## Crystals of space group R3m, calculated elastic constant C44, volume per atom, density and longitudinal speed of sound

The table lists the elastic constant C44, volume per atom, density and longitudinal speed of sound of 19 crystals of space group R3m, calculated with PBEsol in GPAW 26.7.0.

| crystal | C44 (GPa) | volume per atom (Å³) | density (g/cm³) | longitudinal speed of sound (km/s) |
|---|---|---|---|---|
| Hg2TeSe | 12 | 31.73 | 7.95 | 2.84 |
| Mg2TeS | 11 | 27.51 | 3.14 | 4.48 |
| In2AsP | 26 | 26.63 | 5.23 | 4.37 |
| BeCdSeS | 24 | 20.57 | 4.69 | 4.71 |
| MgGeN2 | 51 | 12.03 | 4.31 | 7.36 |
| LiAuI2 | 5 | 32.43 | 5.86 | 2.35 |
| ZnHgSeS | 19 | 23.86 | 6.56 | 3.63 |
| Al2AsP | 37 | 21.71 | 3.06 | 6.66 |
| ScInN2 | 35 | 14.76 | 5.28 | 6.21 |
| Al2PN | 48 | 15.04 | 2.73 | 7.80 |
| MnInBr3 | 12 | 29.08 | 4.68 | 3.07 |
| VGaC2 | 42 | 12.08 | 4.97 | 7.14 |
| Ge4TeSe3 | 40 | 22.99 | 5.91 | 3.91 |
| CuAuI2 | 9 | 29.70 | 7.19 | 2.82 |
| KPO3 | 4 | 17.08 | 2.30 | 2.93 |
| Zn2TeSe | 23 | 25.00 | 5.60 | 4.05 |
| GaBSbAs | 48 | 20.36 | 5.65 | 5.32 |
| MnInCl3 | 16 | 24.51 | 3.74 | 3.82 |
| CaSiGe | 44 | 22.76 | 3.42 | 5.92 |

The highest and lowest values of the elastic constant C44 are those of MgGeN2 (51 GPa) and KPO3 (4 GPa). Where the longitudinal speed of sound is higher, the elastic constant C44 is mostly higher too. Mg2TeS and ZnHgSeS are one exception. Mg2TeS has the higher longitudinal speed of sound of the two, 4.48 km/s compared with 3.63 km/s, while its elastic constant C44, 11 GPa, is lower than that of ZnHgSeS, 19 GPa. The 3 crystals that contain germanium have a mean elastic constant C44 of 45 GPa, the others a mean of 23 GPa.